### Values of density and volume per atom in a set of crystals of space group P3m1

For 12 crystals of space group P3m1, the density and volume per atom were calculated with PBE using GPAW, and the results are collected below. Unlike the calculated columns, the mean atomic mass comes from the formula.

| crystal | density (g/cm³) | volume per atom (Å³) | mean atomic mass (u) |
|---|---|---|---|
| CoSnN2 | 6.544 | 13.0 | 51 |
| Ni2Ir2SiGe | 12.667 | 13.2 | 100 |
| CuAuPd3Sn | 11.904 | 16.2 | 116 |
| Si2Ge3C | 4.193 | 18.9 | 48 |
| Si3Ge4Sn2C | 4.616 | 22.5 | 62 |
| CuAgSnBi | 9.002 | 23.0 | 125 |
| Mg2SeS | 2.662 | 24.9 | 40 |
| Zn2Cd2TeS3 | 4.790 | 25.1 | 72 |
| GaAuSe2 | 6.556 | 26.9 | 106 |
| MgCdSe2 | 4.334 | 28.2 | 74 |
| Si2Ge3Sn7 | 5.043 | 30.3 | 92 |
| MgZnTe2 | 4.494 | 31.9 | 86 |

Of all entries, Ni2Ir2SiGe has the highest density, at 12.667 g/cm³, and Mg2SeS the lowest density, at 2.662 g/cm³. Across the table, a higher mean atomic mass and a higher density generally occur together. The trend does not hold for MgZnTe2 and CoSnN2, among others: MgZnTe2 has the higher mean atomic mass of the two (86 u against 51 u) but a lower density (4.494 g/cm³ against 6.544 g/cm³). The lower density of MgZnTe2 comes from the space its atoms occupy: 31.9 Å³ per atom, against 13.0 Å³ for CoSnN2. This outweighs their greater mass. Grouping the crystals by whether they contain magnesium gives a mean density of 3.830 g/cm³ for the 3 that do and 7.257 g/cm³ for the others.